UPET was used with PET-OMat-S to calculate the surface energy and mean nearest-neighbour distance of the 8 films with (10-11) faces that contain germanium tabulated below.

| crystal | crystal structure | film | surface energy (J/m²) | mean nearest-neighbour distance (Å) |
|---|---|---|---|---|
| LiFe6Ge4(10-11) | R-3m | 8.4 Å | 1.46 | 2.4362 |
| TiCo6Ge6(10-11) | P6/mmm | 7.6 Å | 1.45 | 2.4051 |
| VCo6Ge6(10-11) | P6/mmm | 11.2 Å | 1.45 | 2.4034 |
| NbCo6Ge6(10-11) | P6/mmm | 7.5 Å | 1.41 | 2.4177 |
| NbFe6Ge6(10-11) | P6/mmm | 11.5 Å | 1.28 | 2.4752 |
| CaAl2Ge2(10-11) | P-3m1 | 13.0 Å | 0.86 | 2.6263 |
| GeSb2Te4(10-11) | R-3m | 7.5 Å | 0.16 | 2.8575 |
| GeBi2Te2Se2(10-11) | R-3m | 10.7 Å | 0.12 | 2.7881 |

GeSb2Te4(10-11) has the largest mean nearest-neighbour distance of all entries, at 2.8575 Å. At the other end is VCo6Ge6(10-11), with 2.4034 Å. As a rule, though not without exception, a larger mean nearest-neighbour distance is accompanied by a lower surface energy in this set. The trend does not hold for LiFe6Ge4(10-11) and TiCo6Ge6(10-11). Although LiFe6Ge4(10-11) has the larger mean nearest-neighbour distance of the two (2.4362 Å versus 2.4051 Å), its surface energy of 1.46 J/m² is higher than that of TiCo6Ge6(10-11) (1.45 J/m²).